Crystals that contain sulfur, calculated band gaps

For 8 crystals that contain sulfur, band gaps were calculated with LDA using GPAW 26.7.0 and are tabulated below. Geometries come from a prior relaxation with PBEsol. Mean atomic masses follow from the formulas, not from the calculations.

```
crystal     structure  mean atomic mass (u)  band gap (eV)
Cs2CdSeSO6        R3m                 53.20           3.15
CsS3Cl            R3m                 52.91           1.69
Mg4Te2SeS          Cm                 57.93           1.42
MgZnHg2S4        P3m1                 77.39           0.49
Sr2SeSO2          R3m                 53.04           0.38
MgZn5Te3S3       P3m1                 69.18           0.33
ZnHgSeS           R3m                 94.25           0.00
HgPbTeS           R3m                141.86           0.00
```

For Cs2CdSeSO6 the mean atomic mass is 53.20 u and the band gap 3.15 eV, for CsS3Cl they are 52.91 u and 1.69 eV. Similar mean atomic mass, clearly different band gap. Where the mean atomic mass is higher, the band gap is mostly smaller.

The trend does not hold for Mg4Te2SeS and Sr2SeSO2. Mg4Te2SeS has the higher mean atomic mass, 57.93 u against 53.04 u, but its band gap is larger, 1.42 eV against 0.38 eV. Averaged over the 3 crystals that contain mercury, the band gap is 0.16 eV. Over the others it is 1.39 eV. LDA usually gives band gaps below the measured ones. These calculations do not show whether all of these crystals can be made. Some exist only on paper.